**Crystals that contain ruthenium: net spin moment per atom and formation energy**

The net spin moment per atom and formation energy of 9 crystals that contain ruthenium are given in the table. All of them were obtained from calculations with PBE in Quantum ESPRESSO 7.5.

```
crystal	net moment per atom (μB)	formation energy (eV/atom)
Fe2Ru (Fmmm)	1.925	0.167
Co2NiRu (P-6m2)	0.924	0.141
Co3Ni2Ru5 (Cmmm)	0.393	0.178
BaRuSnPbO6 (I-4)	0.204	-1.469
Al4Co2NiCuRu4 (C2/m)	0.204	-0.292
Ca2TiRuO6 (I4/m)	0.200	-2.465
BaSrRu2O6 (Amm2)	0.121	-1.697
ScRuBi2O6 (R3)	0.100	-1.595
Ba2TaRuO6 (Fm-3m)	0.100	-2.457
```

On the whole, the formation energy goes up with the net spin moment per atom: where the net spin moment per atom is larger, the formation energy is mostly higher too. An example that does not fit is Ca2TiRuO6, whose net spin moment per atom of 0.200 μB is larger than the 0.100 μB of ScRuBi2O6, while its formation energy, at -2.465 eV/atom, is lower than the -1.595 eV/atom of ScRuBi2O6. Averaged over the 5 crystals that contain oxygen, the formation energy is -1.937 eV/atom. For the remaining crystals the mean is 0.049 eV/atom. Co3Ni2Ru5 has the highest formation energy in the table, at 0.178 eV/atom. The lowest formation energy belongs to Ca2TiRuO6, at -2.465 eV/atom. Although Al4Co2NiCuRu4 and Ca2TiRuO6 hardly differ in net spin moment per atom (0.204 μB, 0.200 μB), they differ clearly in formation energy (-0.292 eV/atom, -2.465 eV/atom).